**Films with (010) faces: density of states near the Fermi level and work function**

The table lists density of states near the Fermi level and work function for 11 films with (010) faces. All values were calculated with rSCAN in GPAW. Structures were relaxed beforehand with PBE, not with the method used here.

| crystal | crystal structure | film | DOS within 0.2 eV of the Fermi level (states/eV per atom) | work function (eV) |
|---|---|---|---|---|
| ZrSi(010) | – | 8 Å, Si at the surface | 0.43 | 3.619 |
| TiTaSi4(010) | P2_1/m | 3.6 Å | 0.49 | 4.526 |
| WMo3Si8(010) | Immm | 11.8 Å | 0.27 | 4.634 |
| PtGe2(010) | Pnnm | 6.3 Å | 0.47 | 4.784 |
| TaNbW2(010) | – | 9 Å, Nb at the surface | 0.75 | 4.820 |
| CoCuSi2(010) | Pmn2_1 | 10.4 Å | 0.36 | 4.859 |
| Pt2SiGe(010) | P2_1/m | 5.5 Å | 0.45 | 4.908 |
| W5Mo(010) | Cmmm | 9.0 Å | 0.64 | 4.924 |
| TaW(010) | – | 9 Å, Ta at the surface | 0.77 | 4.947 |
| RuReW2(010) | – | 9 Å, Ru at the surface | 1.20 | 5.088 |
| ReW(010) | – | 9 Å, Re at the surface | 1.00 | 5.145 |

Where the work function is larger, the density of states near the Fermi level is usually higher as well. The trend is not followed by CoCuSi2(010) and TiTaSi4(010). The work function of CoCuSi2(010) is larger (4.859 eV, against 4.526 eV for TiTaSi4(010)), while the density of states near the Fermi level of CoCuSi2(010), at 0.36 states/eV per atom, is lower than the 0.49 states/eV per atom of TiTaSi4(010). One more exception concerns WMo3Si8(010) and ZrSi(010). The work function is larger for WMo3Si8(010) (4.634 eV) than for ZrSi(010) (3.619 eV), while the density of states near the Fermi level of WMo3Si8(010) (0.27 states/eV per atom) is lower than that of ZrSi(010) (0.43 states/eV per atom). A close match in work function is found for TaNbW2(010) and CoCuSi2(010), at 4.820 eV and 4.859 eV. In density of states near the Fermi level they are clearly apart, at 0.75 states/eV per atom and 0.36 states/eV per atom. A mean density of states near the Fermi level of 0.40 states/eV per atom is found for the 5 crystals that contain silicon, against 0.80 states/eV per atom for the rest.